## Results for crystals of three elements: density and volume per atom

The table below lists the density and volume per atom of 13 crystals of three elements, calculated with PBEsol in CP2K 2026.2. The mean atomic mass is obtained from the composition and does not depend on the calculations.

| crystal | density (g/cm³) | volume per atom (Å³) | mean atomic mass (u) |
|---|---|---|---|
| MgSiN2 (Pna2_1) | 3.1 | 10.83 | 20 |
| TiAl5Co (P4/mmm) | 3.8 | 15.15 | 35 |
| TiRuO4 (Cmmm) | 5.6 | 10.50 | 35 |
| HfSiO4 (P-3m1) | 3.4 | 22.29 | 45 |
| BaTiO3 (P6_3/mmc) | 5.9 | 13.23 | 47 |
| YNi2P2 (I4/mmm) | 6.5 | 13.71 | 54 |
| Ca3AsBr3 (Pm-3m) | 3.6 | 28.97 | 62 |
| LuCo6Ge6 (P6/mmm) | 9.4 | 13.10 | 74 |
| Pd2SiGe (Pmc2_1) | 8.4 | 15.51 | 78 |
| Ag2BrCl (Amm2) | 6.5 | 21.24 | 83 |
| TaCo6W (Fm-3m) | 13.1 | 11.35 | 90 |
| CoWSi (P3_112) | 11.8 | 12.67 | 90 |
| LuNiBi (half-Heusler) | 11.5 | 21.38 | 148 |

The volume per atom and the mean atomic mass do not appear to be related in any systematic way here. With a volume per atom of 21.24 Å³, Ag2BrCl is close to LuNiBi (21.38 Å³). Their mean atomic masses, however, are clearly different: 83 u for Ag2BrCl and 148 u for LuNiBi.